For 13 point defects in crystals that contain magnesium, the maximum atomic spin moment and gap between filled and empty levels were calculated with WC in SIESTA 5.4.2. The results are given below. All structures had previously been relaxed with r2SCAN.

| crystal | crystal structure | defect | max. spin moment of an atom (μB) | gap between filled and empty levels (eV) |
|---|---|---|---|---|
| MgO2 | Pa-3 | Na-doped, cell of 48 atoms | 0.067 | 0.000 |
| MgTe | wurtzite | Fe-doped, cell of 48 atoms | 3.377 | 0.000 |
| Mg2Zn3O5 | Imm2 | 20% N | 0.776 | 0.000 |
| MgIn2O4 | spinel | Mg vacancy, cell of 27 atoms | 0.467 | 0.000 |
| Mg2ZnHgO4 | Amm2 | Mg vacancy, cell of 31 atoms | 0.341 | 0.000 |
| Mg2Si | antifluorite | Si vacancy, cell of 47 atoms | 0.000 | 0.000 |
| Mg2SiO4 | P-3m1 | Ga-doped, cell of 42 atoms | 0.179 | 0.021 |
| Mg2CdSe3 | Cc | As-doped, cell of 36 atoms | 0.528 | 0.131 |
| K2MgZnF6 | Fm-3m | 25% Tl | 0.381 | 0.206 |
| Mg4ZnO5 | C2/m | Ag-doped, cell of 30 atoms | 0.387 | 0.222 |
| MgCdSiSnO6 | R3 | Cd-on-Sn antisite, cell of 70 atoms | 0.243 | 0.292 |
| MgSiO3 | C2/c | 12.5% Sb | 0.290 | 0.332 |
| MgTiO3 | R-3 | 8.33% P | 0.606 | 0.562 |

The gap between filled and empty levels and the maximum atomic spin moment show no clear relation in this table.